Crystals of space group C2/m that contain nitrogen: calculated band gaps

For 16 crystals of space group C2/m that contain nitrogen, the band gaps were calculated with LDA, using CP2K. The results are given in the following table. The atomic positions and cell shapes were taken from an earlier relaxation with PBE. Unlike the other columns, the mean atomic mass was derived from the formula of each crystal rather than calculated.

| crystal | mean atomic mass (u) | band gap (eV) |
|---|---|---|
| YAl3N4 | 28.2 | 1.68 |
| ScInN2 | 46.9 | 1.35 |
| YGa3N4 | 44.3 | 0.87 |
| Y5InN6 | 53.6 | 0.61 |
| Sc5InN6 | 35.3 | 0.57 |
| Sc4GaN5 | 32.0 | 0.36 |
| Sc2AlN3 | 26.5 | 0.32 |
| YSc2AlN4 | 32.7 | 0.25 |
| YIn3N4 | 61.2 | 0.21 |
| ZrTi3N4 | 36.4 | 0.00 |
| ScB2N3 | 18.1 | 0.00 |
| B3AsN2 | 22.6 | 0.00 |
| ZrTi5N6 | 34.6 | 0.00 |
| Ti4CN | 36.2 | 0.00 |
| YSc5N6 | 33.1 | 0.00 |
| Y2Sc3N5 | 38.3 | 0.00 |

Ordering the crystals by mean atomic mass did not bring their band gap into any evident pattern.